The elastic constant C33, lattice parameter c and bulk modulus of crystals of the CdI2 type

The table lists 7 crystals of the CdI2 type with their elastic constant C33, lattice parameter c and bulk modulus. All values were calculated with LDA in CP2K.

| crystal | C33 (GPa) | c (Å) | bulk modulus (GPa) |
|---|---|---|---|
| Al2Co | 305.5 | 5.99 | 129.5 |
| VSe2 | 43.0 | 6.00 | 49.7 |
| TiSe2 | 58.4 | 5.84 | 46.6 |
| ZrS2 | 54.8 | 5.63 | 45.6 |
| SnSe2 | 30.5 | 5.90 | 37.8 |
| VBr2 | 31.4 | 5.87 | 30.1 |
| VI2 | 24.5 | 6.42 | 24.3 |

Crystals with a higher elastic constant C33 mostly have a higher bulk modulus as well. An exception to the trend: TiSe2 has a higher elastic constant C33 than VSe2 (58.4 GPa against 43.0 GPa), but a lower bulk modulus (46.6 GPa against 49.7 GPa). The bulk modulus is highest for Al2Co (129.5 GPa) and lowest for VI2 (24.3 GPa).